# Calculated Young's modulus, minimum direct gap, elastic constant C13 and maximum zone-centre phonon frequency without LO shift of crystals of four elements

The table lists the Young's modulus, minimum direct gap, elastic constant C13 and maximum zone-centre phonon frequency without LO shift of 10 crystals of four elements, all calculated with r2SCAN in the unnamed plane-wave code.

```
crystal     structure  Young's modulus (GPa)  minimum direct gap (eV)  C13 (GPa)  max. phonon at Γ, no LO shift (cm⁻¹)
Ba3ZrSn2O9      P-3m1                 249.23                    3.768         95                                775.18
AlInCu2O4       P-3m1                 141.12                    1.827        110                                761.61
Ba3Hf2PbO9     P4/mmm                 237.19                    1.674         82                                726.94
ScAlGa2O6          R3                 264.52                    4.882        125                                700.12
Ba2NbAlO6      P4/mmm                 276.96                    1.142        110                                683.89
MgGaInO4          R3m                 177.42                    2.893        118                                669.00
GaIn2BiO6          R3                 157.35                    2.854        120                                606.25
Ca4BiPO          I4mm                  92.65                    1.575         25                                377.89
ZnCd2Se2S       I-4m2                  53.26                    1.325         51                                272.27
CdHgTeS         P-4m2                  33.09                    0.150         42                                245.84
```

The Young's modulus ranges from 33.09 GPa for CdHgTeS to 276.96 GPa for Ba2NbAlO6. Where the maximum zone-centre phonon frequency without LO shift is higher, the Young's modulus is usually higher too. Compare AlInCu2O4 and Ba2NbAlO6. Although the maximum zone-centre phonon frequency without LO shift of AlInCu2O4 is higher (761.61 cm⁻¹ against 683.89 cm⁻¹), its Young's modulus (141.12 GPa) is lower than the 276.96 GPa of Ba2NbAlO6. Nearly equal in maximum zone-centre phonon frequency without LO shift, at 775.18 cm⁻¹ and 761.61 cm⁻¹, Ba3ZrSn2O9 and AlInCu2O4 still differ clearly in Young's modulus, at 249.23 GPa and 141.12 GPa. Averaged over the 3 crystals that contain barium, the Young's modulus comes to 254.46 GPa. For the others the mean is 131.34 GPa.

Whether every one of these crystals can actually be made is not something these calculations can show. Some of them exist only on paper.